Computed volume per atom and formation energy for a set of crystals that contain cadmium

The table below lists the volume per atom and formation energy of 11 crystals that contain cadmium, as calculated with PET-MAD-S 1.6+D3(BJ) in UPET 0.3.1. The mean atomic mass is taken from the chemical formula and does not depend on the calculations.

```
crystal      structure  mean atomic mass (u)  volume per atom (Å³)  formation energy (eV/atom)
Mg2Cd3HgTe6         C2                 112.7                34.051                      -0.659
Cd5Hg2Te6Se       Imm2                 129.1                33.692                      -0.465
MgZnCd4Te6          Cm                 108.7                33.085                      -0.630
Cs2MgCdBr6       P-6m2                  88.2                32.945                      -1.886
ZnCd2Te3          Imm2                 112.2                32.168                      -0.546
ZnCd2Te3        Cmc2_1                 112.2                32.157                      -0.545
CdPtCl6           R-3m                  65.0                29.897                      -0.905
Cd6TeSe2S3          Cm                  88.0                27.506                      -0.747
Cd3Br2Cl4          P-1                  71.0                26.226                      -1.360
Y2CdS4          spinel                  59.8                25.066                      -2.049
Zn2CdHgS4          R3m                  71.5                22.158                      -0.775
```

Of the crystals in the table, Cd5Hg2Te6Se has the highest formation energy, at -0.465 eV/atom, and Y2CdS4 the lowest formation energy, at -2.049 eV/atom. In general, a higher formation energy goes along with a higher mean atomic mass in these crystals, with some exceptions. A counterexample appears with CdPtCl6 and Cs2MgCdBr6: with -0.905 eV/atom against -1.886 eV/atom, CdPtCl6 has the higher formation energy, and still its mean atomic mass is lower, at 65.0 u compared with 88.2 u. Averaged over the 6 crystals that contain tellurium, the formation energy is -0.599 eV/atom. For the rest of the table the mean is -1.395 eV/atom.